## Minimum direct gap, density and lattice parameter a of crystals of space group I-4m2 that contain antimony, calculated

The table gives minimum direct gap, density and lattice parameter a of 6 crystals of space group I-4m2 that contain antimony. These are calculated values, obtained with PBEsol in the unnamed code. Mean atomic mass comes from the chemical formula, not from the calculations.

| crystal | minimum direct gap (eV) | density (g/cm³) | a (Å) | mean atomic mass (u) |
|---|---|---|---|---|
| TaSbO4 | 1.9 | 6.8 | 3.96 | 61.1 |
| Sc2Ga2SbN5 | 0.7 | 5.1 | 3.34 | 42.1 |
| Al3Ga2Sb5 | 0.6 | 4.8 | 4.35 | 82.9 |
| AlGa2Sb3 | 0.4 | 5.1 | 4.34 | 88.6 |
| Al2In3Sb5 | 0.3 | 5.2 | 4.52 | 100.7 |
| AlGa4Sb5 | 0.2 | 5.3 | 4.34 | 91.5 |

The trend is negative. Crystals whose mean atomic mass is higher usually show a smaller minimum direct gap. TaSbO4 and Sc2Ga2SbN5 do not fit. With 61.1 u against 42.1 u, TaSbO4 has the higher mean atomic mass. Its minimum direct gap, 1.9 eV, is nonetheless larger than that of Sc2Ga2SbN5, 0.7 eV.